Values of effective electron mass, effective hole mass and band gap in sheets that contain selenium

This table covers 6 sheets that contain selenium. Their effective electron mass, effective hole mass and band gap were obtained from calculations with PBEsol+D3(BJ) in GPAW. A relaxation with r2SCAN+D3(BJ) preceded these calculations and supplied the crystal structures.

```
crystal,form,electron mass (mₑ),hole mass (mₑ),band gap (eV)
SiSeS,3 layers,0.262,0.376,0.31
SnSe2,4 layers,0.308,0.413,0.65
GaSb3Te2SeS3,single layer,0.304,0.732,0.58
AlSe,4 layers,0.368,0.868,1.21
InSe,2 layers,0.148,2.383,1.01
GaSe,3 layers,0.130,2.545,1.30
```

The band gap and the effective hole mass tend to rise together in this table. Take SnSe2 and GaSb3Te2SeS3. The band gap of SnSe2 is larger, 0.65 eV against 0.58 eV, but its effective hole mass, 0.413 mₑ, is smaller than that of GaSb3Te2SeS3, 0.732 mₑ. The band gap ranges from 0.31 eV for SiSeS to 1.30 eV for GaSe.